Calculated values of the electron affinity, band gap and ionisation energy are reported here for 8 films that contain silicon. All calculations were carried out in SIESTA at the PBEsol+D3 level. Before the values were calculated, the structures were relaxed with PBEsol.

| crystal | crystal structure | film | electron affinity (eV) | band gap (eV) | ionisation energy (eV) |
|---|---|---|---|---|---|
| MgSiN2(100) | Pna2_1 | 10.6 Å | 2.4 | 2.3 | 4.67 |
| Be3Si3SbP5(11-20) | – | 11 Å, Sb at the surface | 4.6 | 0.2 | 4.85 |
| SiC(110) | zinc blende | 9.3 Å, H-capped | 3.2 | 1.9 | 5.12 |
| Be3Si3AsP5(11-20) | – | 11 Å, As at the surface | 5.0 | 0.2 | 5.12 |
| Si3N4(0001) | P6_3/m | 4.4 Å | 4.7 | 1.2 | 5.83 |
| SiGeO4(001) | P2_1/c | 9.4 Å | 4.6 | 2.5 | 7.07 |
| Si2GeN4(001) | P2_1/m | 13.6 Å | 4.1 | 3.1 | 7.15 |
| SiO2(0001) | P3_221 | 12.7 Å | 4.6 | 3.9 | 8.45 |

Crystals with a larger band gap tend to have a higher ionisation energy as well. An exception is found in MgSiN2(100) and Be3Si3AsP5(11-20): the band gap of MgSiN2(100) is larger (2.3 eV against 0.2 eV), yet its ionisation energy is lower (4.67 eV against 5.12 eV).